## Table of formation energy and Poisson's ratio for crystals that contain gold

Here I have collected formation energy and Poisson's ratio for 11 crystals that contain gold. All values were calculated with PBEsol, using VASP.

| crystal | formation energy (eV/atom) | Poisson's ratio |
|---|---|---|
| Ga2CuAuS4 (I-4) | −0.492 | 0.3591 |
| TiGaAu (half-Heusler) | −0.432 | 0.3327 |
| Al3GaAu2 (Pn-3m) | −0.404 | 0.3452 |
| Cu3AuO2 (R-3m) | −0.294 | 0.4797 |
| InAg2Au (P3m1) | −0.005 | 0.3891 |
| TaAu3S4 (P-43m) | −0.356 | 0.2845 |
| NiAu2Sn (P4/mmm) | −0.024 | 0.4216 |
| Sr2Au2AsP (P-6m2) | −0.933 | 0.2562 |
| Ni2AuSn (Heusler) | −0.163 | 0.4137 |
| ZnAu3 (Cu3Au type) | −0.130 | 0.4338 |
| CuAuPd4Sn2 (Pmmm) | −0.376 | 0.3944 |

Crystals with a higher formation energy tend to have a higher Poisson's ratio as well, though not in every case. For InAg2Au and Cu3AuO2 the order is different: InAg2Au has the higher formation energy (−0.005 eV/atom versus −0.294 eV/atom), while its Poisson's ratio (0.3891) is lower than that of Cu3AuO2 (0.4797). TaAu3S4 and Ga2CuAuS4 form another exception: TaAu3S4 has the higher formation energy (−0.356 eV/atom against −0.492 eV/atom), yet its Poisson's ratio, 0.2845, is lower than the 0.3591 of Ga2CuAuS4. InAg2Au has the highest formation energy here, at −0.005 eV/atom, and Sr2Au2AsP the lowest, at −0.933 eV/atom.